Here are 19 crystals of space group P-3m1 that contain chlorine with their minimum direct gap and formation energy. Every value was computed with PBE, and the runs were done in VASP.

| crystal | minimum direct gap (eV) | formation energy (eV/atom) |
|---|---|---|
| Na3ICl2 | 2.961 | -1.65 |
| Ca2NCl | 2.288 | -1.51 |
| Rb3BrCl2 | 4.546 | -1.86 |
| Cs2HfWCl6 | 0.627 | -1.30 |
| K3BrCl2 | 4.646 | -1.85 |
| RbAgCl2 | 2.590 | -1.15 |
| InTl2AgCl6 | 2.789 | -0.97 |
| Cs3Sb2Cl9 | 2.485 | -1.47 |
| K2NaCl3 | 4.953 | -1.92 |
| Ca2PbCl6 | 4.169 | -1.97 |
| K2ZrWCl6 | 0.534 | -1.29 |
| Na3I2Cl | 3.291 | -1.50 |
| Ag3Br2Cl | 0.988 | -0.40 |
| CsTlCl2 | 3.651 | -1.49 |
| Cs2GaAgCl6 | 2.362 | -1.39 |
| InTl2CuCl6 | 1.162 | -0.93 |
| Cs3BrCl2 | 4.711 | -1.91 |
| Cs4BiSbCl12 | 0.625 | -1.42 |
| Na2ZrWCl6 | 0.512 | -1.13 |

Ag3Br2Cl stands out with the highest formation energy in the table (-0.40 eV/atom), and Ca2PbCl6 has the lowest formation energy (-1.97 eV/atom). The formation energy and the minimum direct gap pull in opposite directions. A higher formation energy usually means a smaller minimum direct gap. Compare InTl2AgCl6 with Cs4BiSbCl12: the formation energy is higher for InTl2AgCl6 (-0.97 eV/atom against -1.42 eV/atom), while the minimum direct gap is larger (2.789 eV against 0.625 eV). InTl2CuCl6 does not follow the tendency either. Its formation energy of -0.93 eV/atom is higher than the -1.29 eV/atom of K2ZrWCl6, while its minimum direct gap of 1.162 eV is larger than that of K2ZrWCl6, which is 0.534 eV. Moving down a group changes the formation energy in a steady downward way here: K3BrCl2 -1.85 eV/atom, Rb3BrCl2 -1.86 eV/atom, Cs3BrCl2 -1.91 eV/atom. For the 4 entries that contain silver, the mean formation energy comes to -0.98 eV/atom, while the remaining crystals average -1.55 eV/atom.